**Status of the minimum direct gap and lattice parameter a calculations for crystals with the zinc-blende structure**

The table below lists the minimum direct gap and lattice parameter a I have calculated so far for 8 crystals with the zinc-blende structure, using revPBE in ABINIT 10.8.3.

| crystal | minimum direct gap (eV) | a (Å) |
|---|---|---|
| ZnTe | 1.05 | 6.25 |
| SiSn | 0.22 | 6.11 |
| InP | 0.42 | 6.00 |
| ZnSe | 1.16 | 5.79 |
| AlAs | 1.73 | 5.75 |
| GaP | 1.50 | 5.54 |
| BP | 3.40 | 4.55 |
| SiC | 4.55 | 4.39 |

On the whole, a smaller minimum direct gap is mostly found in the crystals whose lattice parameter a is larger. I note an exception in ZnTe compared with SiSn: its lattice parameter a is larger (6.25 Å versus 6.11 Å), while its minimum direct gap is larger (1.05 eV versus 0.22 eV). Of the crystals in the table, SiC has the largest minimum direct gap (4.55 eV) and SiSn the smallest minimum direct gap (0.22 eV).